### Lattice parameter c, mean nearest-neighbour distance and lattice parameter b of crystals of space group Fmm2 that contain fluorine

The table lists 6 crystals of space group Fmm2 that contain fluorine with their lattice parameter c, mean nearest-neighbour distance and lattice parameter b. Every value comes from my PBE calculations in CP2K.

| crystal | c (Å) | mean nearest-neighbour distance (Å) | b (Å) |
|---|---|---|---|
| Ba2Ru2N3F3 | 7.283 | 2.26 | 14.371 |
| Ba2Ir2N3F3 | 7.313 | 2.27 | 14.171 |
| Ba2Rh2N3F3 | 7.310 | 2.28 | 13.719 |
| Sr2Ru2N3F3 | 7.245 | 2.14 | 13.295 |
| Ru2Pb2N3F3 | 7.308 | 2.12 | 13.272 |
| Ca2Ru2N3F3 | 7.337 | 2.01 | 13.236 |

There is a loose tendency for crystals with a larger lattice parameter b to have a larger mean nearest-neighbour distance too. I'd point out Ba2Ru2N3F3 and Ba2Rh2N3F3 as a counterexample. Ba2Ru2N3F3 has a lattice parameter b of 14.371 Å and Ba2Rh2N3F3 one of 13.719 Å, while their mean nearest-neighbour distances are 2.26 Å and 2.28 Å, so the mean nearest-neighbour distance of Ba2Ru2N3F3 is smaller.